9 crystals of space group R3m with their minimum direct gaps, calculated with revTPSS in VASP 6.6.1. Geometries come from a relaxation with PBE. Mean atomic mass: from the formula, not from the calculations.

```
crystal      minimum direct gap (eV)  mean atomic mass (u)
Cd6HgTe7                         0.4                   126
InAlSb2                          0.4                    96
Zn7Te5Se2                        0.7                    90
ZnCd3Se3S                        0.9                    84
Zn3Cd2Se2S3                      0.8                    68
ZnS                              2.2                    49
Zn3GaInO6                        0.9                    43
Al3Ga2AsP4                       1.6                    42
Ca2ClF3                          6.2                    29
```

Crystals with a higher mean atomic mass mostly have a smaller minimum direct gap. Against the trend, ZnCd3Se3S has a higher mean atomic mass than Zn3Cd2Se2S3, 84 u against 68 u, while its minimum direct gap of 0.9 eV is larger than the 0.8 eV of Zn3Cd2Se2S3.